### Calculated maximum atomic spin moments of crystals of space group P4mm that contain copper

The 6 crystals of space group P4mm that contain copper in the table below were treated with LDA in GPAW, and their calculated maximum atomic spin moments are listed. The crystal structures used in these calculations had previously been relaxed with PBEsol. Mean atomic masses were computed from the chemical formulae and do not depend on the calculations.

| crystal | max. spin moment of an atom (μB) | mean atomic mass (u) |
|---|---|---|
| Al5Co2NiCu2 | 0.24 | 43.9 |
| Cr2Cu2AsP | 2.18 | 56.2 |
| MnAlCdCu | 2.48 | 64.5 |
| Mn2Cu2AsP | 2.52 | 57.1 |
| Mn2AlInCd2Cu2 | 2.97 | 75.4 |
| MnInCdCu | 3.05 | 86.4 |

The largest maximum atomic spin moment in the table is that of MnInCdCu (3.05 μB), and the smallest is that of Al5Co2NiCu2 (0.24 μB). Crystals with a higher mean atomic mass generally have a larger maximum atomic spin moment as well.

The comparison of MnAlCdCu with Mn2Cu2AsP runs counter to this trend. Although MnAlCdCu has the higher mean atomic mass of the two (64.5 u against 57.1 u), its maximum atomic spin moment is smaller (2.48 μB against 2.52 μB). Crystals that contain cadmium, of which there are 3, show a mean maximum atomic spin moment of 2.83 μB, against 1.65 μB for the rest of the table.